# Crystals that contain magnesium: Poisson's ratio, shear modulus, transverse speed of sound and density

For 11 crystals that contain magnesium, Poisson's ratio, shear modulus, transverse speed of sound and density were calculated with MACE-MPA-0 using MACE. The results are given below.

```
crystal	structure	Poisson's ratio	shear modulus (GPa)	transverse speed of sound (km/s)	density (g/cm³)
MgGa3	Cu3Au type	0.39	11	1.440	5.185
MgTeO	R3	0.41	11	1.437	5.210
Mg6Te5Se	P31m	0.34	13	1.902	3.606
BaMgGa	P4/nmm	0.26	14	1.842	4.044
MgS	zinc blende	0.35	20	3.112	2.014
MgPb2Se2S	Immm	0.29	23	1.879	6.587
MgCuO2	R3m	0.38	31	2.731	4.153
MgZn6CdO8	Cm	0.37	35	2.560	5.294
Lu2MgAl	Heusler	0.25	35	2.223	7.064
Mg5HgO6	P4/mmm	0.26	68	3.574	5.323
MgBe3O4	Pm	0.28	90	5.580	2.888
```

The data show a tendency for a higher shear modulus to go with a higher transverse speed of sound. Compare Lu2MgAl (shear modulus 35 GPa, transverse speed of sound 2.223 km/s) with MgS (shear modulus 20 GPa, transverse speed of sound 3.112 km/s). Here the crystal with the higher shear modulus has the lower transverse speed of sound. Transverse speed of sound ranges from 1.437 km/s for MgTeO to 5.580 km/s for MgBe3O4. For the subset of 5 crystals that contain oxygen, the average transverse speed of sound is 3.176 km/s. The complementary subset averages 2.066 km/s.